**Maximum atomic spin moment, work function and density of states near the Fermi level for a set of films with (110) faces**

The table lists maximum atomic spin moment, work function and density of states near the Fermi level for 13 films with (110) faces. All values were calculated with LDA in CP2K. All structures come from an earlier relaxation with PBEsol.

| crystal | crystal structure | film | max. spin moment of an atom (μB) | work function (eV) | DOS within 0.2 eV of the Fermi level (states/eV per atom) |
|---|---|---|---|---|---|
| FeNiB(110) | Fmmm | 5.3 Å | 2.995 | 4.640 | 0.72 |
| MnNi2Ge(110) | Heusler | 4.0 Å | 4.175 | 4.186 | 0.66 |
| MnCo2Si(110) | Heusler | 3.9 Å | 3.671 | 4.527 | 0.90 |
| MnZn(110) | CsCl type | 4.2 Å | 3.526 | 4.559 | 1.45 |
| MnNi2Sb(110) | Heusler | 8.4 Å | 4.200 | 4.454 | 0.65 |
| MnNi2Sn(110) | Heusler | 4.2 Å | 4.044 | 4.484 | 0.78 |
| MnAl2Cu(110) | P4/mmm | 5.9 Å | 3.262 | 4.741 | 0.53 |
| Mn2ZnAl(110) | P4/mmm | 3.8 Å | 3.614 | 4.384 | 0.99 |
| Mn2CdSi(110) | P4/mmm | 5.8 Å | 3.251 | 4.461 | 0.86 |
| MnAl(110) | P4/mmm | 11.6 Å | 3.250 | 4.716 | 0.75 |
| CoCu3(110) | P4/mmm | 3.5 Å | 1.863 | 5.028 | 0.68 |
| MnAlCdCu(110) | P4mm | 4.0 Å | 3.723 | 4.515 | 0.79 |
| MnCo2Sb(110) | Heusler | 4.2 Å | 3.812 | 4.262 | 1.31 |

The work function and the maximum atomic spin moment tend to move in opposite directions. One exception involves MnCo2Si(110) and Mn2CdSi(110). Of the two, MnCo2Si(110) has the larger work function, 4.527 eV to 4.461 eV. Its maximum atomic spin moment, at 3.671 μB, is larger than the 3.251 μB of Mn2CdSi(110).

MnNi2Sn(110) likewise runs against the tendency when compared with Mn2ZnAl(110). The work function of MnNi2Sn(110) is 4.484 eV, which is larger than the 4.384 eV of Mn2ZnAl(110). Its maximum atomic spin moment, however, is 4.044 μB and thus larger than 3.614 μB. The mean maximum atomic spin moment is 2.949 μB among the 3 crystals that contain copper. It is 3.654 μB among the others. Consider MnNi2Sb(110) and Mn2CdSi(110). Their work function is almost equal, at 4.454 eV and 4.461 eV. Their maximum atomic spin moment is not, at 4.200 μB and 3.251 μB. Of all entries, MnNi2Sb(110) has the largest maximum atomic spin moment (4.200 μB). CoCu3(110) has the smallest (1.863 μB).